The table lists the volume per atom and band gap of 9 crystals that contain magnesium, calculated with r2SCAN in VASP. Unlike the other columns, the mean atomic mass comes directly from the formula, not from the calculations.

| crystal | mean atomic mass (u) | volume per atom (Å³) | band gap (eV) |
|---|---|---|---|
| Mg3CdF8 (P2/m) | 28.11 | 11.8 | 5.6 |
| MgPbF6 (P4/mmm) | 43.19 | 17.7 | 0.0 |
| MgAl2 (I4/mmm) | 26.09 | 17.8 | 0.0 |
| MgSi2 (R-3m) | 26.82 | 19.1 | 0.0 |
| Mg2AlAgS4 (I-4) | 38.96 | 21.9 | 2.9 |
| Na4Mg2SeS3 (Fmm2) | 31.57 | 25.3 | 3.2 |
| MgZn3Cl8 (P1) | 42.00 | 25.9 | 5.0 |
| Mg3CdSe4 (P-43m) | 62.65 | 26.8 | 2.6 |
| MgHg5Se3S3 (P3m1) | 113.36 | 27.3 | 0.0 |

- The largest volume per atom in the table belongs to MgHg5Se3S3 (27.3 Å³), the smallest to Mg3CdF8 (11.8 Å³).
- Where the volume per atom is larger, the mean atomic mass is usually higher too.
- Compare Na4Mg2SeS3 and MgPbF6: the volume per atom is 25.3 Å³ for Na4Mg2SeS3 and 17.7 Å³ for MgPbF6, yet the mean atomic mass of Na4Mg2SeS3, 31.57 u, is lower than that of MgPbF6, 43.19 u.